# Calculated density of states near the Fermi level and work function for films that contain titanium

Calculations with r2SCAN in VASP gave the density of states near the Fermi level and work function of 17 films that contain titanium shown in the table. Input structures: relaxed with PBE.

```
crystal          crystal structure                    film  DOS within 0.2 eV of the Fermi level (states/eV per atom)  work function (eV)
TiNbO4(010)                   Cmmm                   3.4 Å                                                        0.4                5.32
Ti2GaAs3(11-20)              P-6m2                   3.6 Å                                                        1.0                5.05
TiSiGe(110)                   F222                   6.4 Å                                                        0.4                4.71
TiCo2MoSi2(100)             Pmn2_1                   7.2 Å                                                        0.9                4.57
TiMo2(010)                    Fmmm                   4.6 Å                                                        1.5                4.53
TiBeCo2(110)               Heusler                   5.9 Å                                                        0.9                4.50
Ti2Pd3(001)                   Cmcm                   4.6 Å                                                        0.8                4.37
TiSb2(101)                  I4/mcm                  11.0 Å                                                        0.6                4.32
TiGe2(001)                    Fddd                   8.8 Å                                                        0.9                4.15
HfTiSi2(010)                P2_1/m                   7.4 Å                                                        0.5                3.75
ZrTiN2(11-20)                P-6m2                   9.2 Å                                                        0.4                3.68
Ti4CN(100)                    Cmmm                  14.1 Å                                                        0.7                3.63
ZrTiN(100)                  Pmn2_1                   4.8 Å                                                        1.0                3.35
TiNi(100)                        –  8 Å, Ti at the surface                                                        0.8                3.12
TiSi(100)                     Pnma                  13.1 Å                                                        0.5                2.88
HfTi4N5(001)                  I4/m                   8.7 Å                                                        0.4                2.56
ZrTi2N3(010)                  Immm                   8.8 Å                                                        0.5                2.50
```

Of all entries, TiNbO4(010) has the largest work function, at 5.32 eV, and ZrTi2N3(010) the smallest, at 2.50 eV. In this table, work function does not follow density of states near the Fermi level in any clear way. For the 5 entries that contain nitrogen, the mean work function is 3.14 eV. It is 4.27 eV for all other entries.